## Crystals of 5 elements, calculated band gap and effective hole mass

The table below lists the band gap and effective hole mass of 13 crystals of 5 elements, calculated with r2SCAN in the unnamed code. Before these calculations, the structures had been relaxed with PBE.

```
crystal         structure  band gap (eV)  hole mass (mₑ)
Mg4Ti2SiGeO12          R3           3.71            1.64
NaCa2LaTi4O12       P-42m           2.26            1.77
LaMnFeIr2As12         P-1           0.56            0.17
ZrHfSiGeO8             Cm           4.26            4.62
NaLaTi4Pb2O12       P-42m           2.07            1.16
Na4MgTe2BrCl         I4mm           1.13            0.55
Mg2Zn2Si4P5N3          P1           1.45            0.78
MgZn3Cd2Hg2Se8         Cm           0.86            0.22
Mg2Zn2Si4P3N5          P1           2.11            1.79
LaLuSc2Al4O12        C2/m           4.21            1.54
MgZnCdHgSe4          Aem2           1.07            0.27
Y2AlGa2InN6            P1           2.50            1.51
Na4SiGeS4O2            Cm           3.06            1.83
```

At the top of the range in effective hole mass sits ZrHfSiGeO8 with 4.62 mₑ, and at the bottom LaMnFeIr2As12 with 0.17 mₑ. As a rule, the band gap tends to be larger where the effective hole mass is larger. Against the tendency, the band gap of Mg2Zn2Si4P3N5 is smaller than that of LaLuSc2Al4O12 (2.11 eV against 4.21 eV), even though Mg2Zn2Si4P3N5 has the larger effective hole mass (1.79 mₑ against 1.54 mₑ). Although the effective hole mass of LaLuSc2Al4O12 (1.54 mₑ) is close to that of Y2AlGa2InN6 (1.51 mₑ), their band gap differs clearly, 4.21 eV for LaLuSc2Al4O12 and 2.50 eV for Y2AlGa2InN6. If we take only the 3 crystals that contain germanium, the mean effective hole mass is 2.70 mₑ, compared with 0.98 mₑ for the remaining ones.